Listed below are the electron affinity, minimum direct gap and ionisation energy of 12 films that contain oxygen. All values are calculated, with optB86b-vdW as the method and VASP 6.6.1 as the program. Structural relaxation had been carried out in advance with PBE, and the resulting geometries were used as given.

| crystal | crystal structure | film | electron affinity (eV) | minimum direct gap (eV) | ionisation energy (eV) |
|---|---|---|---|---|---|
| Ta2O5(010) | Pmmn | 6.6 Å | 3.9 | 2.918 | 5.79 |
| La2SO2(11-20) | P-3m1 | 4.1 Å | 2.1 | 2.793 | 4.77 |
| ZnBeO2(11-20) | P3m1 | 8.9 Å | 3.8 | 2.378 | 6.17 |
| SiO2(100) | P4_12_12 | 10.2 Å | 5.2 | 2.136 | 7.32 |
| TiSiO4(100) | Pmn2_1 | 8.5 Å | 4.3 | 2.132 | 6.44 |
| Y2O3(0001) | R-3c | 5.1 Å | 1.8 | 2.124 | 3.54 |
| TiO2(100) | rutile | 7.0 Å | 5.9 | 2.033 | 7.94 |
| GeO2(0001) | P3_221 | 5.8 Å | 6.5 | 1.861 | 8.29 |
| In2Ge2O7(110) | C2/m | 16.0 Å | 6.1 | 1.592 | 7.55 |
| NbAlO4(010) | Cmmm | 9.9 Å | 5.8 | 1.440 | 7.25 |
| SrCuO2(001) | Cmcm | 8.0 Å | 3.6 | 0.562 | 4.17 |
| SnO2(001) | rutile | 9.7 Å | 6.2 | 0.452 | 6.69 |

The ionisation energy ranges from 3.54 eV for Y2O3(0001) to 8.29 eV for GeO2(0001). Crystals with a higher ionisation energy tend to have a larger electron affinity as well, although the relation is not strict. One departure from the trend concerns SiO2(100) and SnO2(001). With an ionisation energy of 7.32 eV, SiO2(100) lies above SnO2(001) at 6.69 eV, but its electron affinity, 5.2 eV, is smaller than that of SnO2(001), 6.2 eV.